For 10 crystals of space group Imma, we calculated density, density of states near the Fermi level and volume per atom with PBE, using GPAW. The results are given in the following table. Note on the table: the mean atomic mass follows from the formula and is not an output of the calculations.

| crystal | density (g/cm³) | mean atomic mass (u) | DOS within 0.2 eV of the Fermi level (states/eV per atom) | volume per atom (Å³) |
|---|---|---|---|---|
| ZnCuAu | 11.090 | 108.6 | 0.33 | 16.3 |
| HfVMn | 10.353 | 94.8 | 0.66 | 15.2 |
| ZrVW | 10.251 | 108.7 | 1.20 | 17.6 |
| LuGaPb | 9.918 | 150.6 | 0.57 | 25.2 |
| LiCuPt | 9.543 | 88.5 | 0.39 | 15.4 |
| LuGaSb | 8.231 | 122.2 | 0.43 | 24.6 |
| LaMnCu | 7.417 | 85.8 | 1.26 | 19.2 |
| ZrVMn | 7.070 | 65.7 | 0.83 | 15.4 |
| YFeCu | 6.981 | 69.4 | 1.18 | 16.5 |
| TiVMn | 6.179 | 51.2 | 0.61 | 13.8 |

The mean atomic mass and the density tend to rise together: a higher mean atomic mass usually comes with a higher density. An exception is found in LuGaPb and ZnCuAu. The mean atomic mass is 150.6 u for LuGaPb and 108.6 u for ZnCuAu, so LuGaPb has the higher mean atomic mass, while its density, 9.918 g/cm³, is lower than that of ZnCuAu, 11.090 g/cm³. The heavier atoms of LuGaPb would by themselves make it denser than ZnCuAu. However, its volume per atom of 25.2 Å³, compared with 16.3 Å³ for ZnCuAu, is large enough that LuGaPb ends up less dense. Density is the ratio of mass to volume, so this accounts for the difference completely. The density ranges from 6.179 g/cm³ for TiVMn to 11.090 g/cm³ for ZnCuAu.